The table below contains 9 films with (100) faces, together with their minimum direct gap, ionisation energy, surface energy and electron affinity as calculated in the unnamed plane-wave code with r2SCAN.

| crystal | crystal structure | film | minimum direct gap (eV) | ionisation energy (eV) | surface energy (J/m²) | electron affinity (eV) |
|---|---|---|---|---|---|---|
| CaSO4(100) | Cmcm | 7.0 Å | 6.5 | 7.806 | 0.337 | 1.336 |
| ZrHfO4(100) | P2_1 | 10.2 Å | 4.0 | 7.541 | 1.804 | 3.498 |
| KLaTi2O6(100) | I-42m | 5.5 Å | 3.6 | 5.243 | 0.914 | 1.754 |
| YNbO4(100) | P2_1 | 10.2 Å | 3.3 | 7.055 | 1.097 | 3.804 |
| Cu2SiS3(100) | Cmc2_1 | 16.2 Å | 2.0 | 5.201 | 0.264 | 3.455 |
| ZnHgSe2(100) | Pna2_1 | 3.6 Å | 1.7 | 5.743 | 0.226 | 4.002 |
| SrS3(100) | Aea2 | 6.7 Å | 1.5 | 4.904 | 0.322 | 3.433 |
| Sc3GaN4(100) | I4/mmm | 9.0 Å | 1.3 | 3.934 | 1.181 | 2.651 |
| Sr2ZnAsP(100) | Cmc2_1 | 6.3 Å | 0.6 | 3.650 | 0.971 | 3.070 |

Within this table, the electron affinity and the surface energy appear to be unrelated. Separating the 3 crystals that contain sulfur from the rest gives a mean surface energy of 0.308 J/m² for the former and 1.032 J/m² for the latter. The highest surface energy in the table belongs to ZrHfO4(100), at 1.804 J/m², and the lowest to ZnHgSe2(100), at 0.226 J/m². Although the electron affinity of ZrHfO4(100) (3.498 eV) is close to that of Cu2SiS3(100) (3.455 eV), their surface energy differs clearly: 1.804 J/m² against 0.264 J/m².